Crystals that contain oxygen: effective electron mass and formation energy

All values in the table are calculated. They cover the effective electron mass and formation energy of 15 crystals that contain oxygen and come from PBE runs in CP2K 2026.2.

```
crystal	structure	electron mass (mₑ)	formation energy (eV/atom)
SrCaSn2O6	Fm-3m	0.2	-2.000
MgCdSn2O6	Pmc2_1	0.2	-1.556
Li2TaAsO6	P4/m	0.3	-1.939
BaSrZrSnO6	Pmm2	0.4	-2.683
Mg4ZrSiO8	C2/m	0.4	-2.670
LaCrO3	cubic perovskite	0.5	-2.712
BaSrZrTiO6	Pmmm	0.6	-3.171
Ba2HfTiO6	P4/mmm	0.7	-3.253
HfWO5	Pmn2_1	0.8	-2.711
NaLaZr2O6	Cm	0.8	-3.150
SrTi2PbO6	Amm2	0.8	-2.733
ZrHf3O8	I-42m	0.9	-3.528
Y2ZrHgO6	P2_1/c	1.1	-2.774
Sr2ScNbO6	Pmm2	1.2	-3.075
TiO2	P6_222	1.2	-2.981
```

Of the crystals listed, 3 contain tin. Their mean effective electron mass is 0.3 mₑ, compared with 0.8 mₑ for the rest. On the whole, the effective electron mass is smaller where the formation energy is higher. Not every pair fits. Y2ZrHgO6 has a formation energy of −2.774 eV/atom and Ba2HfTiO6 one of −3.253 eV/atom, yet the effective electron mass of Y2ZrHgO6 (1.1 mₑ) is larger than that of Ba2HfTiO6 (0.7 mₑ).